## Young's modulus, bulk modulus and formation energy for a set of crystals that contain hydrogen

We report calculated Young's modulus, bulk modulus and formation energy for 10 crystals that contain hydrogen. Calculations used SevenNet-0+D3(BJ) in SevenNet.

| crystal | Young's modulus (GPa) | bulk modulus (GPa) | formation energy (eV/atom) |
|---|---|---|---|
| CsRb3H4 (Pm-3m) | 17.8 | 14.7 | −0.256 |
| Cs3RbH4 (Pm-3m) | 21.3 | 15.6 | −0.261 |
| CuSiH12N2O6 (P-1) | 65.5 | 47.8 | −1.065 |
| MgCdH4O4 (C2/m) | 64.7 | 54.2 | −1.467 |
| SrCa2Ga3Ge3H3 (R3) | 46.1 | 51.5 | −0.519 |
| Na2AsPH8O10 (Pm) | 41.6 | 35.9 | −1.515 |
| CuPbH12N2O6 (P-1) | 35.7 | 36.6 | −0.808 |
| Sc2H3Br3 (R32) | 68.6 | 73.8 | −1.174 |
| CdH2O2 (P-3m1) | 51.0 | 48.4 | −1.113 |
| CdH2O2 (Cm) | 56.3 | 60.3 | −1.136 |

The Young's modulus ranges from 17.8 GPa for CsRb3H4 to 68.6 GPa for Sc2H3Br3. The data show a general trend of Young's modulus rising with bulk modulus. For SrCa2Ga3Ge3H3 and CuSiH12N2O6 the trend does not hold: SrCa2Ga3Ge3H3 has the higher bulk modulus (51.5 GPa, 47.8 GPa for CuSiH12N2O6), and its Young's modulus of 46.1 GPa is lower than the 65.5 GPa of CuSiH12N2O6.